# Band gap, density and volume per atom for a set of crystals that contain scandium

The following table contains calculated values of the band gap, density and volume per atom for 15 crystals that contain scandium. The calculations were carried out in VASP with BEEF-vdW.

```
crystal     structure  band gap (eV)  density (g/cm³)  volume per atom (Å³)
ScAuTe2          R-3m            0.3            6.074                 33.97
ScInTe2          R-3m            0.0            5.325                 32.35
ScAuSe2          R-3m            0.8            6.099                 27.22
Sc2AsTe          R-3m            0.0            5.207                 23.31
Y3ScO           Pm-3m            0.0            4.683                 23.24
Y2Sc2O         P4/mmm            0.0            4.304                 21.89
ScCuS2          I-42d            1.2            3.309                 21.65
ScAuO2           R-3m            1.8            7.896                 14.40
ScAgO2           R-3m            2.2            5.328                 14.40
ScTaPb2O6       Fm-3m            2.7            8.789                 13.91
ScTaSn2O6       Fm-3m            2.0            6.753                 13.75
Ca2ScTaO6       Fm-3m            3.2            5.031                 13.27
Sc2Ge2O7         C2/m            4.3            4.042                 12.97
Sc2TaN3O         Immm            0.2            6.027                 12.94
ScAl2Ag3O6       C2/m            1.6            5.781                 12.41
```

The density ranges from 3.309 g/cm³ for ScCuS2 to 8.789 g/cm³ for ScTaPb2O6. No clear relation between the band gap and the density is seen in this table. The 4 crystals that contain tantalum have a mean density of 6.650 g/cm³, the others one of 5.277 g/cm³.